## Table of degrees of spin polarisation near the Fermi level: crystals that contain manganese

For 10 crystals that contain manganese, the degrees of spin polarisation near the Fermi level were calculated with PW91 using GPAW, and the table gives the results. Structures come from a prior relaxation with PBEsol. The mean atomic mass comes from the chemical formula, not from the calculations.

\begin{tabular}{lrrr}
\hline
crystal & structure & mean atomic mass (u) & degree of spin polarisation (\%) \\
\hline
MnCrO4 & Cmmm & 28 & 70.54 \\
CaMn2AsP & I4mm & 51 & 24.96 \\
Mn6GeSnC2 & P4/mmm & 54 & 39.76 \\
YMnAl & P4/nmm & 57 & 39.86 \\
MnCoNi6 & P4/mmm & 58 & 60.14 \\
La2MnNiS6 & Fm-3m & 58 & 15.48 \\
MnNi6Pt & P4/mmm & 75 & 28.98 \\
MnFePt & P3m1 & 102 & 18.08 \\
Mn2Co3Au3 & P-4m2 & 110 & 44.04 \\
Mn2Au3Ir3 & P-4m2 & 160 & 42.36 \\
\hline
\end{tabular}

Across the table, the degree of spin polarisation near the Fermi level says little about the mean atomic mass. MnCrO4 has the highest degree of spin polarisation near the Fermi level, 70.54 %, while La2MnNiS6 has the lowest, 15.48 %.